Calculated work function and density of states near the Fermi level for sheets that contain selenium

Listed below are the work function and density of states near the Fermi level of 9 sheets that contain selenium, as calculated with rev-vdW-DF2 in VASP 6.6.1. The structures used here come from an earlier relaxation with PBE+D3(BJ).

| crystal | form | work function (eV) | DOS within 0.2 eV of the Fermi level (states/eV per atom) |
|---|---|---|---|
| ZrTeSe | single layer | 5.11 | 0.27 |
| TiSe2 | 5 layers | 5.53 | 0.32 |
| TiSn2Se6 | single layer | 6.05 | 0.37 |
| HfTaSe4 | 2 layers | 5.04 | 0.37 |
| TaSnSe4 | single layer | 5.52 | 0.43 |
| ZrMoTe2Se2 | 2 layers | 5.00 | 0.49 |
| TaSe2 | 3 layers | 4.98 | 0.51 |
| VSe2 | 2 layers | 5.26 | 0.74 |
| NbSe2 | single layer | 5.72 | 0.89 |

The density of states near the Fermi level does not follow the work function in any clear way in this set. The density of states near the Fermi level is highest for NbSe2 (0.89 states/eV per atom) and lowest for ZrTeSe (0.27 states/eV per atom).